**Films with (10-10) faces: ionisation energy and band gap**

The ionisation energy and band gap of 9 films with (10-10) faces were calculated with LDA, using SIESTA, and are collected in the table. The crystal structures had previously been relaxed with PBE.

```
crystal,crystal structure,film,ionisation energy (eV),band gap (eV)
Rb2SnF6(10-10),P-3m1,5.4 Å,7.2,5.10
SiC(10-10),P6_3mc,"5.4 Å, H-capped",5.2,3.10
MgO(10-10),wurtzite,11.5 Å,5.5,2.74
ZnSe(10-10),wurtzite,14.0 Å,5.9,1.59
Zn3Cd3TeSe3S2(10-10),P31m,12.6 Å,5.8,1.53
Sc2AlN3(10-10),P-3m1,10.8 Å,4.1,0.90
ZnS(10-10),P6_3mc,7.8 Å,5.1,0.83
HgTe(10-10),P3_221,6.9 Å,5.0,0.83
GaAs(10-10),wurtzite,14.0 Å,5.0,0.67
```

Of all the entries, Rb2SnF6(10-10) has the highest ionisation energy, at 7.2 eV. The lowest is that of Sc2AlN3(10-10), at 4.1 eV. Crystals with a higher ionisation energy mostly have a larger band gap as well. Compare ZnSe(10-10) with SiC(10-10): the ionisation energy is 5.9 eV and 5.2 eV respectively, so ZnSe(10-10) has the higher ionisation energy, yet its band gap is smaller (1.59 eV against 3.10 eV). With almost equal ionisation energies, 5.2 eV for SiC(10-10) and 5.1 eV for ZnS(10-10), the two still differ clearly in band gap (3.10 eV, 0.83 eV).